**Point defects in crystals that contain oxygen: maximum gap near the Fermi level and change in volume per atom**

This table holds calculated values for 8 point defects in crystals that contain oxygen. It gives their maximum gap near the Fermi level and change in volume per atom. r2SCAN in VASP 6.6.1 was used.

```
crystal     crystal structure                      defect  max. gap near the Fermi level (eV)  change in volume (%)
HfO2                     Pbca                    12.5% Zr                               4.442                 0.471
WO3                    P4/ncc                    12.5% In                               0.948                 6.317
Y2ZnNiO6                  R-3  Cd-doped, cell of 40 atoms                               1.283                 3.901
AlInCu2O4                C2/m                    12.5% Cl                               0.240                 5.925
K2NbBiO6                Fm-3m  Mo-doped, cell of 40 atoms                               0.572                 1.161
K2TaNbO6                Fm-3m  Ba-doped, cell of 40 atoms                               2.348                 1.008
ZrO2                 P4_2/nmc                       25% P                               0.412                36.232
La2Ti2SiO9               C2/m  Sc-doped, cell of 28 atoms                               3.100                -1.307
```

The change in volume per atom ranges from -1.307 % for Sc-doped La2Ti2SiO9 to 36.232 % for ZrO2 with 25% P. Crystals with a larger maximum gap near the Fermi level mostly have a smaller change in volume per atom. HfO2 with 12.5% Zr is an exception. Its maximum gap near the Fermi level is larger than that of Sc-doped La2Ti2SiO9 (4.442 eV against 3.100 eV). But its change in volume per atom is larger: 0.471 % against -1.307 %.